The table covers 13 films that contain cobalt. Its columns give the density of states near the Fermi level and maximum atomic spin moment, as calculated with PBEsol in VASP.

| crystal | crystal structure | film | DOS within 0.2 eV of the Fermi level (states/eV per atom) | max. spin moment of an atom (μB) |
|---|---|---|---|---|
| Co2Pd4Si3(010) | Amm2 | 5.2 Å | 0.71 | 0.862 |
| ThCo2As2(100) | – | 8 Å, Co at the surface | 0.73 | 0.521 |
| Co2Ni2Pt(11-20) | R3m | 5.1 Å | 1.36 | 1.923 |
| FeCo(010) | P2_1/m | 11.8 Å | 0.98 | 2.744 |
| CrAlCo2(110) | Heusler | 4.0 Å | 1.12 | 0.000 |
| CoNiPd2(110) | Pmm2 | 10.6 Å | 1.23 | 2.003 |
| TiCoO3(0001) | R-3 | 9.2 Å | 0.69 | 2.551 |
| Hf2Fe3Co5(110) | – | 10 Å, Hf at the surface | 0.69 | 2.729 |
| Mn2CoPd(110) | P4/mmm | 8.3 Å | 0.97 | 3.683 |
| FeCo4(110) | I4/mmm | 6.9 Å | 1.17 | 2.870 |
| AlFeCo2(110) | – | 8 Å, Fe at the surface | 0.90 | 2.784 |
| AlCo3Ru2(100) | – | 9 Å, Al at the surface | 1.24 | 1.291 |
| CoPd3Pt2(101) | – | 14 Å, Co at the surface | 1.54 | 2.129 |

In this table, the maximum atomic spin moment and the density of states near the Fermi level show no clear relation.